This table lists the substitution energy and change in volume per atom of 10 point defects in crystals that contain sulfur, which I calculated with PBEsol in the unnamed code.

```
crystal    crystal structure                                                             defect  substitution energy (eV)  change in volume (%)
PbS                rock salt                                         Ni-doped, cell of 32 atoms                      1.92                -0.746
Zn3HgS4                   Pm   P-doped, +2% biaxial strain in the (010) plane, cell of 32 atoms                      2.26                -0.493
InAgS2                  Fdd2  Zn-doped, −1% biaxial strain in the (110) plane, cell of 32 atoms                     -0.29                -0.142
Nb3S4                 P6_3/m                                         Ta-doped, cell of 28 atoms                      0.29                -0.036
Sc2S3                   Fddd                                         Br-doped, cell of 40 atoms                      0.08                 0.024
IrS2                    Pnma                                         As-doped, cell of 48 atoms                      0.94                 0.142
Ga2S3                     Cc                                         Hg-doped, cell of 40 atoms                      2.21                 0.594
Cu2ZnSnS4              I-42m                                         Mo-doped, cell of 40 atoms                      2.06                 0.918
ScInS2              P6_3/mmc                                         Te-doped, cell of 32 atoms                      1.25                 2.922
CdSbS2Br                C2/m                                         Bi-doped, cell of 30 atoms                      1.36                 3.095
```

I find the largest change in volume per atom for Bi-doped CdSbS2Br (3.095 %) and the smallest change in volume per atom for Ni-doped PbS (-0.746 %). The substitution energy and the change in volume per atom appear unrelated in this set of crystals.